Maximum shift of a host atom, defect formation energy and outward shift of the neighbours of nitrogen vacancies in crystals that contain nitrogen

The following table holds calculated values. It gives the maximum shift of a host atom, defect formation energy and outward shift of the neighbours for 9 nitrogen vacancies in crystals that contain nitrogen. The calculations used PBEsol in VASP.

| crystal | crystal structure | defect | max. shift of a host atom (Å) | defect formation energy (eV) | mean outward shift of neighbours (Å) |
|---|---|---|---|---|---|
| YSc2InN4 | I-4m2 | N vacancy (next to 1 In, 3 Sc and 2 Y), cell of 31 atoms | 0.16 | 3.04 | 0.04 |
| HfTi2N3 | I4/mmm | N vacancy (next to 4 Hf and 2 Ti), cell of 29 atoms | 0.05 | 3.44 | 0.03 |
| Zr2Ti3N5 | C2/m | N vacancy (next to 2 Ti and 4 Zr), cell of 29 atoms | 0.08 | 3.20 | 0.05 |
| Ge2SiN4 | Imma | N vacancy (next to 2 Ge and 2 Si), cell of 27 atoms | 0.13 | 3.26 | 0.01 |
| TaNbN | P31m | N vacancy (site 1 of 2), cell of 26 atoms | 0.02 | 3.73 | 0.01 |
| Al2GaN3 | P3m1 | N vacancy (next to 1 Al and 3 Ga), cell of 23 atoms | 0.08 | 3.80 | -0.07 |
| TaN | WC type | N vacancy, −1% biaxial strain in the (0001) plane, cell of 35 atoms | 0.01 | 2.46 | 0.01 |
| Ti5CN4 | R-3m | N vacancy (site 2 of 2), cell of 39 atoms | 0.07 | 2.84 | 0.07 |
| Si5GeN8 | Pm | N vacancy (site 2 of 8), cell of 27 atoms | 0.21 | 5.38 | -0.09 |

The largest outward shift of the neighbours belongs to the N vacancy in Ti5CN4. The smallest outward shift of the neighbours belongs to the N vacancy in Si5GeN8. The table shows a tendency. The defect formation energy mostly falls as the outward shift of the neighbours grows. The N vacancy in Zr2Ti3N5 and the N vacancy in TaN form an exception. The N vacancy in Zr2Ti3N5 has the larger outward shift of the neighbours of the two, with 0.05 Å against 0.01 Å. Its defect formation energy, however, is higher, with 3.20 eV against 2.46 eV. These defects are uncharged. Their energies refer to atoms exchanged with the pure elements.